Calculated transverse speed of sound, formation energy and Poisson's ratio of crystals of space group P2/m

For 13 crystals of space group P2/m we ran MACE-MPA-0 calculations in MACE 0.3.16. The table shows the resulting transverse speed of sound, formation energy and Poisson's ratio.

```
crystal,transverse speed of sound (km/s),formation energy (eV/atom),Poisson's ratio
Co2RhRu,2.31,0.32,0.3872
NbMo,2.66,-0.06,0.3773
PdPt5Sn8,1.58,-0.51,0.3713
SrTaZn4Sb4,1.58,-0.10,0.3647
Fe2CoNi,2.47,0.04,0.3554
Co3CuTe4,1.99,-0.05,0.3290
Hf2TiTaN4,3.06,-1.59,0.3212
BaZrAl4Si2Ge2,2.71,-0.21,0.3051
Fe3Co2Ni7,3.40,-0.07,0.2878
Mg4HfSnO8,3.85,-2.76,0.2669
SiGeSn2O8,4.33,-1.96,0.2656
TaVC2,4.19,-0.54,0.2497
KYSO,3.30,-2.26,0.2176
```

The highest formation energy in the table belongs to Co2RhRu (0.32 eV/atom). The lowest formation energy belongs to Mg4HfSnO8 (-2.76 eV/atom). Crystals with a higher Poisson's ratio tend to have a higher formation energy as well, though not in every case.

An example that breaks the pattern: PdPt5Sn8 (Poisson's ratio 0.3713, formation energy -0.51 eV/atom) and Co3CuTe4 (Poisson's ratio 0.3290, formation energy -0.05 eV/atom). Although the Poisson's ratio of PdPt5Sn8 is higher, its formation energy is lower. Averaged over the 3 crystals that contain oxygen, the formation energy is -2.33 eV/atom, compared with -0.28 eV/atom for the rest.